## Point defects in crystals that contain antimony, calculated distance to the site's neighbours and density of states near the Fermi level

Calculations with PBEsol in VASP gave the distance to the site's neighbours and density of states near the Fermi level shown here. The set covers 8 point defects in crystals that contain antimony.

```
crystal    crystal structure                                                              defect  mean distance to neighbours (Å)  DOS within 0.4 eV of the Fermi level (states/eV per atom)
MnAuSb          half-Heusler                                                              25% Co                           2.7197                                                      0.774
AuSb2                   Pa-3                                          Ga-doped, cell of 24 atoms                           2.7944                                                      0.374
BiSb3                    R3m                                          Ga-doped, cell of 28 atoms                           2.9721                                                      0.285
SrInCdSb2               P3m1                                                            8.33% Sn                           2.9110                                                      0.271
CdSnSb2                  R3m                                          Bi-doped, cell of 28 atoms                           3.0347                                                      0.264
CoSbS                 Pmn2_1                                          Nb-doped, cell of 24 atoms                           2.3833                                                      0.228
GaSbP6                   R3m  Zn-doped, +2% biaxial strain in the (0001) plane, cell of 32 atoms                           2.7329                                                      0.187
AlGa2Sb2P               P3m1                                          Pb-doped, cell of 24 atoms                           2.8620                                                      0.130
```

Of all entries, Bi-doped CdSnSb2 shows the largest distance to the site's neighbours, 3.0347 Å. At the other end is Nb-doped CoSbS, with 2.3833 Å. No clear trend links the density of states near the Fermi level to the distance to the site's neighbours here. The distance to the site's neighbours hardly separates MnAuSb with 25% Co (2.7197 Å) from Zn-doped GaSbP6 (2.7329 Å). The density of states near the Fermi level does, at 0.774 states/eV per atom and 0.187 states/eV per atom.